Energy above the bulk and band gap of sheets that contain arsenic

The table lists the energy above the bulk and band gap of 10 sheets that contain arsenic. All values were calculated with PBE+D3(BJ) in VASP 6.6.1.

```
crystal            form  energy above the bulk (J/m²)  band gap (eV)
ScAsTeSe2  single layer                           0.6           1.21
MoAsF          2 layers                           0.5           0.68
As2Te3     single layer                           0.6           0.65
SiGe5AsP5      3 layers                           0.5           0.61
AuAsP2Se7      2 layers                           0.4           0.16
ZnCuAsBr   single layer                           0.3           0.00
V2AsPS6        2 layers                           0.4           0.00
Cd2AsBr        2 layers                           0.3           0.00
Cd2AsI         3 layers                           0.3           0.00
GaB3AsN3       2 layers                           0.5           0.00
```

Where the energy above the bulk is higher, the band gap is usually larger too. GaB3AsN3 and AuAsP2Se7 go against this tendency. The energy above the bulk of GaB3AsN3 is higher, at 0.5 J/m² against 0.4 J/m². Yet its band gap is smaller, at 0.00 eV against 0.16 eV.